### Table of volume per atom, minimum direct gap and density for crystals of space group Pnma that contain oxygen

Using VASP and r2SCAN, we calculated the volume per atom, minimum direct gap and density of 9 crystals of space group Pnma that contain oxygen, and the table that follows lists them for each crystal.

```
crystal  volume per atom (Å³)  minimum direct gap (eV)  density (g/cm³)
Ba2CdO3                 18.16                    2.610            6.629
NaSbO3                  11.28                    2.065            5.676
CaCo2O4                  9.35                    1.224            5.630
InPO4                   12.44                    3.846            4.669
TaVO5                   16.53                    2.526            4.477
GaPO4                   10.55                    4.702            4.321
CaTiO3                  11.21                    2.842            4.026
AlPO4                    9.84                    6.617            3.430
TiO2                    16.67                    3.756            2.652
```

The volume per atom is largest for Ba2CdO3, at 18.16 Å³, and smallest for CaCo2O4, at 9.35 Å³. A plot of the volume per atom against the density would show the points scattered without a clear trend. To obtain the density, divide the mean atomic mass by the volume per atom. If the mass is given in u and the volume in Å³, a factor of 1.6605 converts the result to g/cm³. The 3 crystals that contain phosphorus have a mean volume per atom of 10.94 Å³, while the others average 13.87 Å³.